**Calculated distance to the site's neighbours, density of states near the Fermi level and change in volume per atom of point defects in crystals that contain phosphorus**

We calculated the distance to the site's neighbours, density of states near the Fermi level and change in volume per atom for 10 point defects in crystals that contain phosphorus and collected the results in the table below. The method was PBEsol, and the program was the unnamed code.

```
crystal      crystal structure                      defect  mean distance to neighbours (Å)  DOS within 0.4 eV of the Fermi level (states/eV per atom)  change in volume (%)
BaMn2P2                 I4/mmm   C-doped, cell of 25 atoms                            1.905                                                       0.74                −1.595
NiMoP                    P-62m  Pt-doped, cell of 27 atoms                            2.631                                                       0.65                 2.054
Hf3P2                     Pnma  Nb-doped, cell of 40 atoms                            2.640                                                       0.46                −0.491
ThNi2P2                 P4/nmm                      25% Ba                            3.150                                                       0.41                 2.153
SnP                  rock salt  Bi-doped, cell of 32 atoms                            2.823                                                       0.33                 0.987
WP2                     Cmc2_1   S-doped, cell of 36 atoms                            2.163                                                       0.18                 0.003
In5Bi2P3                 I-4m2                      10% Si                            2.487                                                       0.14                −2.439
Ba3Zn2Au2P4              P-3m1  Ag-doped, cell of 44 atoms                            2.604                                                       0.12                 0.196
In3AsPN                   P3m1  Te-doped, cell of 54 atoms                            2.787                                                       0.11                 1.128
AlGa4P2N3                  R3m   C-doped, cell of 30 atoms                            2.001                                                       0.07                −0.468
```

We looked for a trend between the distance to the site's neighbours and the density of states near the Fermi level and did not find one in this table. Two crystals with nearly equal distance to the site's neighbours were Nb-doped Hf3P2 and Ag-doped Ba3Zn2Au2P4 (2.640 Å and 2.604 Å). Even so, the density of states near the Fermi level of Nb-doped Hf3P2 was 0.46 states/eV per atom and that of Ag-doped Ba3Zn2Au2P4 was 0.12 states/eV per atom.